### Calculated density of states near the Fermi level and formation energy of crystals that contain boron

The table below gives the density of states near the Fermi level and formation energy of 11 crystals that contain boron, which I calculated with PBE in VASP. Unlike the other columns, the mean atomic mass is fixed by the formula.

```
crystal             DOS within 0.2 eV of the Fermi level (states/eV per atom)  formation energy (eV/atom)  mean atomic mass (u)
In3BAs2P2 (R3m)                                                          0.04                       0.022                 70.88
In2BSb2P (P3m1)                                                          0.14                       0.219                 85.82
AlBC (P-6m2)                                                             0.17                       0.165                 16.60
TaB (rock salt)                                                          0.19                      -0.655                 95.88
CoNiB2 (Pmn2_1)                                                          0.47                      -0.325                 34.81
ScNb2VB4 (Amm2)                                                          0.47                      -0.656                 40.62
TiB (Pnma)                                                               0.51                      -0.838                 29.34
FeCoMo4B4 (P4/m)                                                         0.57                      -0.441                 54.18
Pt2B (P6_3/mmc)                                                          0.58                      -0.182                133.66
FeB (Cmcm)                                                               0.77                      -0.375                 33.33
Cs3NbAl2B3 (P-62m)                                                       1.02                       0.777                 64.23
```

I see no clear relation between formation energy and density of states near the Fermi level in this table.